### Data brief: maximum atomic spin moment, volume per atom and formation energy of crystals of space group C2/m that contain gold

Below are maximum atomic spin moment, volume per atom and formation energy of 11 crystals of space group C2/m that contain gold. None of the values is measured. They were computed in VASP 6.6.1 with PBE+U. Mean atomic mass is derived from the formula. It is not an output of the calculations.

```
crystal      max. spin moment of an atom (μB)  volume per atom (Å³)  formation energy (eV/atom)  mean atomic mass (u)
V4AuO10                                   1.0                 12.35                      -2.052                  37.4
V2Ni2Au2O11                               1.3                 12.54                      -1.264                  46.4
Li3Cr2AuO6                                3.0                  9.90                      -1.864                  34.8
V2CrAu3O6                                 3.0                 12.84                      -1.676                  70.1
Zr2FeAuF11                                3.8                 15.76                      -3.308                  42.9
Hf2FeAuF11                                3.8                 15.51                      -3.356                  54.6
Zr2MnAu2F14                               4.7                 15.94                      -2.995                  47.2
Hf2MnAu2F14                               4.7                 15.73                      -3.033                  56.4
Sr2GdAu5S6                                6.9                 22.63                      -1.075                 107.8
GdIn6Au6                                  7.0                 21.66                      -0.255                 156.0
Gd3CoAu                                   7.1                 25.20                      -0.384                 145.5
```

For maximum atomic spin moment, Gd3CoAu leads with 7.1 μB. V4AuO10 comes last with 1.0 μB. Sorting by maximum atomic spin moment roughly sorts by volume per atom too. The crystals with a larger maximum atomic spin moment mostly show a larger volume per atom. Compare Li3Cr2AuO6 with V2Ni2Au2O11. The maximum atomic spin moment of Li3Cr2AuO6 is larger, at 3.0 μB against 1.3 μB. The volume per atom of Li3Cr2AuO6 is smaller, at 9.90 Å³ against 12.54 Å³. This breaks the trend. A mean maximum atomic spin moment of 7.0 μB holds for the 3 crystals that contain gadolinium. The remaining ones average 3.2 μB.